For 7 crystals of space group P6/mmm that contain cobalt, the Young's modulus and lattice parameter a were calculated with SevenNet-l3i5, using SevenNet 0.13.0, and are collected in the table.

```
crystal   Young's modulus (GPa)  a (Å)
TiCo6Si6                  233.0   4.87
MgCo6Si6                  216.1   4.89
TiAl6Co6                  186.1   4.92
YCo3NiB                   149.2   4.97
MgGa6Co6                  140.3   4.99
FeCoSn2                   104.8   5.30
LaCo3Si2                  172.9   5.36
```

In general, the lattice parameter a is smaller where the Young's modulus is higher. Not all crystals follow this pattern. For LaCo3Si2, the Young's modulus is 172.9 GPa and thus higher than the 140.3 GPa of MgGa6Co6, while the lattice parameter a of LaCo3Si2 (5.36 Å) is larger than that of MgGa6Co6 (4.99 Å). The largest lattice parameter a in the table is found for LaCo3Si2 (5.36 Å), the smallest for TiCo6Si6 (4.87 Å).